## Surface energy and mean nearest-neighbour distance of films with (001) faces

Listed are 15 films with (001) faces and their surface energy and mean nearest-neighbour distance. The calculations used PET-OMat-S and were carried out in UPET.

```
crystal       crystal structure    film  surface energy (J/m²)  mean nearest-neighbour distance (Å)
Li(001)                     fcc   8.6 Å                    0.4                               3.0501
ScBi(001)             rock salt  11.9 Å                    0.5                               2.9803
LaS(001)              rock salt  17.4 Å                    0.5                               2.8878
CdSe(001)             rock salt  11.5 Å                    0.2                               2.7826
YS(001)               rock salt  16.4 Å                    0.4                               2.7089
TiMo2(001)                 Fmmm  19.7 Å                    2.7                               2.6609
YNi(001)                   Pnma  10.8 Å                    1.2                               2.6070
WSiGe(001)                 Cmcm   9.3 Å                    1.7                               2.5752
TiSi2(001)                 Fddd  12.8 Å                    1.7                               2.5187
Re2Si(001)               I4/mmm   9.5 Å                    4.0                               2.5129
NiCu4(001)                 C2/m  10.9 Å                    1.7                               2.4799
AlCo(001)                  C2/m  15.5 Å                    1.9                               2.4674
HfC(001)              rock salt  16.3 Å                    1.7                               2.2859
Ta2NbC3(001)               Immm   9.4 Å                    2.9                               2.1845
AlN(001)              rock salt  12.2 Å                    1.3                               2.0241
```

The mean nearest-neighbour distance mostly runs against the surface energy. A higher surface energy usually comes with a smaller mean nearest-neighbour distance. Compare TiMo2(001) with AlN(001). With 2.7 J/m² against 1.3 J/m², TiMo2(001) has the higher surface energy. Its mean nearest-neighbour distance, however, is larger, at 2.6609 Å against 2.0241 Å. The mean nearest-neighbour distance is largest for Li(001), at 3.0501 Å, and smallest for AlN(001), at 2.0241 Å.